This record gives calculated work function and density of states near the Fermi level for 18 single layers that contain sulfur. The calculations were run in GPAW 26.7.0 with r2SCAN. Before these calculations, all structures were relaxed with PBE.

```
crystal,work function (eV),DOS within 0.2 eV of the Fermi level (states/eV per atom)
ReWS4,4.47,0.507
FeS,4.95,0.462
TaNbSe2S2,5.85,0.633
Ta2CS2,5.53,0.264
TiSnSe2S2,6.15,0.187
Nb5S8,6.13,0.418
HfWSe2S2,5.17,0.519
ZrWS4,6.22,0.524
TaWS4,6.00,0.369
MoS2,5.28,0.450
Hf2VSe2S4,6.03,0.239
HfTaSe2S2,5.07,0.340
Nb2PdSe2S4,5.68,0.147
NbMoS4,6.19,0.430
W4Te7S,4.48,0.138
VS2,5.55,0.311
Ti2SeS2,4.62,0.708
Ga2Te2S,5.24,0.350
```

Across these crystals, the density of states near the Fermi level gave no useful indication of the work function. HfWSe2S2 and ZrWS4 had nearly the same density of states near the Fermi level (0.519 states/eV per atom and 0.524 states/eV per atom) but clearly different work function: 5.17 eV against 6.22 eV. The mean work function was 5.96 eV among the 4 crystals that contain niobium and 5.34 eV among the rest.